## Crystals that contain scandium and their band gap, density of states near the Fermi level and formation energy

The table lists the band gap, density of states near the Fermi level and formation energy of 9 crystals that contain scandium, calculated with PBE in VASP.

| crystal | structure | band gap (eV) | DOS within 0.2 eV of the Fermi level (states/eV per atom) | formation energy (eV/atom) |
|---|---|---|---|---|
| ScHgC2 | P4/nmm | 0.0 | 0.412 | 0.298 |
| ScAl2P3 | P-6m2 | 0.0 | 0.185 | -0.685 |
| LiScTa | P6_3/mmc | 0.0 | 1.356 | 0.371 |
| ScHf4N5 | I4/m | 0.0 | 0.268 | -1.830 |
| ScZnAuC2 | P-4m2 | 0.0 | 0.654 | 0.848 |
| SrSc2HfGe2 | I4mm | 0.0 | 1.220 | -0.387 |
| ScTiN2 | Pmmn | 0.0 | 0.311 | -1.824 |
| Sc3AlC | Pm-3m | 0.0 | 0.201 | -0.621 |
| Sc3TiN4 | Pm-3m | 0.0 | 0.169 | -1.856 |

On the whole, the formation energy and the density of states near the Fermi level rise together, with a higher formation energy mostly matching a higher density of states near the Fermi level. The tendency does not hold for ScAl2P3 and ScHf4N5. Although ScAl2P3 has a higher formation energy, -0.685 eV/atom compared with -1.830 eV/atom, its density of states near the Fermi level of 0.185 states/eV per atom is lower than the 0.268 states/eV per atom of ScHf4N5. The mean formation energy is -1.837 eV/atom among the 3 crystals that contain nitrogen and -0.029 eV/atom among the others.